**Calculated values of mean nearest-neighbour distance and density for crystals that contain niobium**

The following table reports calculated mean nearest-neighbour distance and density for 7 crystals that contain niobium, obtained with LDA in SIESTA. The mean atomic mass is included for reference and is fixed by the formula, independent of the calculations.

```
crystal    structure  mean nearest-neighbour distance (Å)  density (g/cm³)  mean atomic mass (u)
TaNbO5          Amm2                                1.918              6.2                    51
NbS2            R-3m                                2.455              4.7                    52
Zr5NbN6         C2/m                                2.238              7.7                    53
NbVIr2O8        Imm2                                1.905              8.7                    55
NbMoTeSe3       P3m1                                2.593              7.2                    92
NbAg       CsCl type                                2.806              9.8                   100
Nb6SnPb         Pm-3                                2.665             10.1                   110
```

In general, the mean atomic mass increases with the mean nearest-neighbour distance, so that a larger mean nearest-neighbour distance mostly goes along with a higher mean atomic mass. Comparing NbS2 and NbVIr2O8 shows a deviation from this behaviour, since NbS2 combines a larger mean nearest-neighbour distance (2.455 Å against 1.905 Å) with a mean atomic mass that is lower (52 u against 55 u). Of all entries, the mean nearest-neighbour distance is largest for NbAg, at 2.806 Å, and smallest for NbVIr2O8, at 1.905 Å.